### Formation energy and Fermi velocity of crystals that contain nitrogen

For 14 crystals that contain nitrogen, we calculated the formation energy and Fermi velocity. The calculations used optB88-vdW and were carried out in VASP.

```
crystal,formation energy (eV/atom),mean Fermi velocity (×10⁵ m/s)
BSbN2 (P-6m2),1.4706,4.59
Ca2N (R-3m),-0.9711,4.50
Nb2CN (P3m1),-0.4135,3.43
MoN (zinc blende),-0.2523,3.75
TaN (zinc blende),-0.8491,3.83
VMoN2 (P-6m2),-0.9617,3.99
NbMoN2 (P-6m2),-0.8668,4.59
HfN (zinc blende),-1.6714,7.27
Ti2CN (P-6m2),-1.3155,4.28
V2CN (P-6m2),-0.8393,3.89
Zn2N (R-3m),0.2791,6.56
Sr2N (R-3m),-0.7493,4.46
TiNbN2 (P-6m2),-1.4435,2.24
Hf2CN (R-3m),-1.5965,8.87
```

Sorting the crystals by formation energy does not sort them by Fermi velocity in any recognisable way. The 3 crystals that contain niobium have a mean Fermi velocity of 3.42 ×10⁵ m/s. The others average 5.09 ×10⁵ m/s.